**Overview of mean nearest-neighbour distance, shear modulus and Poisson's ratio in crystals that contain phosphorus**

The table below lists the mean nearest-neighbour distance, shear modulus and Poisson's ratio of 9 crystals that contain phosphorus, all calculated with PBE+D3(BJ) in GPAW.

```
crystal            mean nearest-neighbour distance (Å)  shear modulus (GPa)  Poisson's ratio
Bi2PICl2 (Pmn2_1)                                 2.75                  8.6            0.312
In2PBr (Pmn2_1)                                   2.66                  9.7            0.273
CuAsPCl (P3m1)                                    2.47                 18.5            0.335
HfPI (P3m1)                                       2.68                 24.5            0.205
InP (zinc blende)                                 2.55                 31.8            0.294
GaIn3P4 (P-43m)                                   2.45                 35.3            0.285
Ga4As3P (P-43m)                                   2.42                 43.5            0.253
AlP (zinc blende)                                 2.36                 47.0            0.275
AlBPN (P-6m2)                                     1.83                 50.2            0.254
```

Looking at mean nearest-neighbour distance and shear modulus side by side, most crystals with a larger mean nearest-neighbour distance show a lower shear modulus. The trend does not hold for HfPI and In2PBr. HfPI has a larger mean nearest-neighbour distance than In2PBr (2.68 Å and 2.66 Å). Its shear modulus of 24.5 GPa is still higher than the 9.7 GPa of In2PBr. For CuAsPCl and GaIn3P4 the mean nearest-neighbour distance is almost the same (2.47 Å versus 2.45 Å), yet the shear modulus of CuAsPCl is 18.5 GPa and that of GaIn3P4 is 35.3 GPa. Among the crystals in the table, Bi2PICl2 has the largest mean nearest-neighbour distance at 2.75 Å, and AlBPN has the smallest at 1.83 Å.